Mean nearest-neighbour distance, density and lattice parameter c of crystals of space group P6_222

We ran r2SCAN+rVV10 in the unnamed plane-wave code on 6 crystals of space group P6_222. What came out is the mean nearest-neighbour distance, density and lattice parameter c you see in the table. The mean atomic mass is just the formula, worked out. No calculation needed.

```
crystal  mean nearest-neighbour distance (Å)  mean atomic mass (u)  density (g/cm³)   c (Å)
ZnS                                   2.3648                  48.7             4.61  8.6640
GeS2                                  2.2306                  45.6             2.63  7.1430
NbSi2                                 2.5724                  49.7             5.69  6.5707
SiO2                                  1.6066                  20.0             2.45  5.5337
GeSe2                                 2.3786                  76.9             3.74  7.4990
GeO2                                  1.7265                  34.9             3.57  5.8857
```

Now compare the mean atomic mass with the lattice parameter c. A higher mean atomic mass mostly comes with a larger lattice parameter c. But look at NbSi2 and ZnS. NbSi2 has the higher mean atomic mass, 49.7 u against 48.7 u. Yet its lattice parameter c is smaller: 6.5707 Å against 8.6640 Å. Which crystal has the largest lattice parameter c? That's ZnS, at 8.6640 Å. The smallest belongs to SiO2, at 5.5337 Å. In the series GeO2 5.8857 Å, GeS2 7.1430 Å, GeSe2 7.4990 Å, only one element changes, going down the group. And the lattice parameter c climbs every step of the way.